The minimum direct gaps of crystals that contain sulfur, calculated

The table gives minimum direct gaps for 16 crystals that contain sulfur, calculated with LAK in VASP. Relaxation of the structures was done first, with r2SCAN. The column of mean atomic mass needs no calculation, only the formula. Calculations of this kind do not show whether all of these crystals can be made. Some exist only on paper.

\begin{tabular}{lrrr}
\hline
crystal & structure & minimum direct gap (eV) & mean atomic mass (u) \\
\hline
In4TeSe2S & Fmm2 & 0.4 & 97 \\
SnPb2Se2S & I4mm & 0.4 & 121 \\
SnPb2S3 & I4/mmm & 0.5 & 105 \\
BaSrSn2S6 & Imm2 & 0.5 & 65 \\
AgGaS2 & Pmn2\_1 & 0.6 & 60 \\
SnPb4Se3S2 & R-3m & 0.7 & 125 \\
Sn2Se3S & R-3m & 1.0 & 84 \\
GaAg2BiS4 & I-42m & 1.4 & 78 \\
PbSbS2Br & C2/m & 1.8 & 95 \\
ScGaAg2S4 & I-42m & 1.9 & 57 \\
AlGaAg2S4 & I-42m & 1.9 & 55 \\
SrAgSCl & P4/nmm & 2.0 & 66 \\
SrAgHS & P4/nmm & 2.1 & 57 \\
MgCd2S3 & P6\_3mc & 2.5 & 58 \\
Li2GePbS4 & I-42m & 3.0 & 53 \\
MgZnS2 & I-42d & 3.8 & 38 \\
\hline
\end{tabular}

The 5 crystals that contain tin have a mean minimum direct gap of 0.6 eV. The others average 1.9 eV. Broadly, as the minimum direct gap rises here, the mean atomic mass falls. PbSbS2Br goes against this. Its minimum direct gap is larger than that of BaSrSn2S6 (1.8 eV against 0.5 eV), yet its mean atomic mass is higher (95 u against 65 u).